**Crystals of space group Amm2 compared by minimum optical phonon frequency, density, mean nearest-neighbour distance and maximum zone-centre phonon frequency without LO shift**

The table covers 13 crystals of space group Amm2. For each one it lists the minimum optical phonon frequency, density, mean nearest-neighbour distance and maximum zone-centre phonon frequency without LO shift, as calculated in SevenNet with SevenNet-0.

```
crystal,min. optical phonon at Γ (cm⁻¹),density (g/cm³),mean nearest-neighbour distance (Å),"max. phonon at Γ, no LO shift (cm⁻¹)"
MgHg3Se2S2,20,6.29,2.582,279
Hf3CoNiSi3,51,10.02,2.455,390
Li4TaAlO6,140,4.20,1.887,824
Nb3CoPd2Ge3,58,9.06,2.525,240
In2Cu3Sn,-30,8.03,2.699,172
YTaPt2,56,14.20,2.756,169
KLaZr2O6,-28,5.13,2.205,732
Zr3HfS8,66,4.74,2.584,317
Sr3MgHF7,-123,3.86,2.292,1098
Ba2SrTi3O9,63,5.47,2.063,761
Na2CuAgO4,79,3.91,2.010,558
TaNbW2Mo2,65,13.78,2.704,198
YVCoCu,78,6.34,2.441,241
```

As a rule, the crystals with a higher maximum zone-centre phonon frequency without LO shift have a smaller mean nearest-neighbour distance, though the rule is not strict. The tendency does not hold everywhere. Take Sr3MgHF7 and Na2CuAgO4: Sr3MgHF7 has the higher maximum zone-centre phonon frequency without LO shift, 1098 cm⁻¹ against 558 cm⁻¹, but its mean nearest-neighbour distance of 2.292 Å is larger than the 2.010 Å of Na2CuAgO4. The same thing happens for Zr3HfS8 and Nb3CoPd2Ge3. Although Zr3HfS8 has the higher maximum zone-centre phonon frequency without LO shift of the two (317 cm⁻¹ compared with 240 cm⁻¹), its mean nearest-neighbour distance (2.584 Å) is larger than that of Nb3CoPd2Ge3 (2.525 Å). Read the negative entries in this phonon table as imaginary frequencies. Where one appears, the structure as given is not stable.